Calculated volume per atom and density for crystals of space group I-4m2 that contain bromine

Using MACE 0.3.16 at the MACE-MPA-0 level, we computed the volume per atom and density of 6 crystals of space group I-4m2 that contain bromine. The table collects these results.

```
crystal       volume per atom (Å³)  density (g/cm³)
VAlAs2Br2                    22.97            4.671
RbCuAgBr4                    35.84            3.816
RbKSeBr6                     35.20            3.580
CsRbSnBr2Cl4                 34.84            3.382
CsKBrNO8                     19.14            2.847
RbKBrNO8                     18.11            2.648
```

No crystal in the table exceeds VAlAs2Br2 in density (4.671 g/cm³), and none falls below RbKBrNO8 (2.648 g/cm³). In most cases, the crystal with the higher density also has the larger volume per atom. The tendency does not hold for VAlAs2Br2 and RbKSeBr6. The density of VAlAs2Br2 is higher, 4.671 g/cm³ against 3.580 g/cm³, but its volume per atom, 22.97 Å³, is smaller than that of RbKSeBr6, 35.20 Å³. To get the density, divide the mean atomic mass by the volume per atom. If the mass is in u and the volume in Å³, a factor of 1.6605 converts the result to g/cm³. The 3 crystals that contain potassium have a mean density of 3.025 g/cm³, the others one of 3.956 g/cm³.